Crystals that contain silicon: calculated minimum direct gaps

This table collects LDA results for the minimum direct gaps of 15 crystals that contain silicon. I performed the calculations with FLEUR. For the crystal structures, I relied on a prior relaxation performed with PBEsol. The mean atomic mass is taken from the formula of each crystal and does not come from the computations.

```
crystal        structure  mean atomic mass (u)  minimum direct gap (eV)
Si3SnO8             P2/m                    28                      3.0
TiSi3O8             Cmmm                    22                      1.7
SiGeSnPbO8            P2                    46                      0.9
Mg2SiGeO6             R3                    25                      4.7
VCoSi       half-Heusler                    46                      1.0
Si3Ge             P2_1/m                    39                      0.2
SiO2              P3_121                    20                      5.8
TiSi2C3             P3m1                    23                      1.1
BaAlSiH             P3m1                    48                      1.2
SiGeSn2O8           Cmmm                    39                      1.4
TiSi5N8            F-43m                    21                      3.1
ZnSiN2               R3m                    30                      0.8
Si4SnC5             P3m1                    29                      2.4
Mg2SiO4           spinel                    20                      5.0
SiGe                P3m1                    50                      0.2
```

Averaged over the 7 crystals that contain oxygen, the minimum direct gap is 3.2 eV. The remaining crystals average 1.2 eV. Across the table, the minimum direct gap and the mean atomic mass broadly move in opposite directions. An exception: BaAlSiH has a larger minimum direct gap than ZnSiN2 (1.2 eV against 0.8 eV), yet its mean atomic mass of 48 u is higher than the 30 u of ZnSiN2.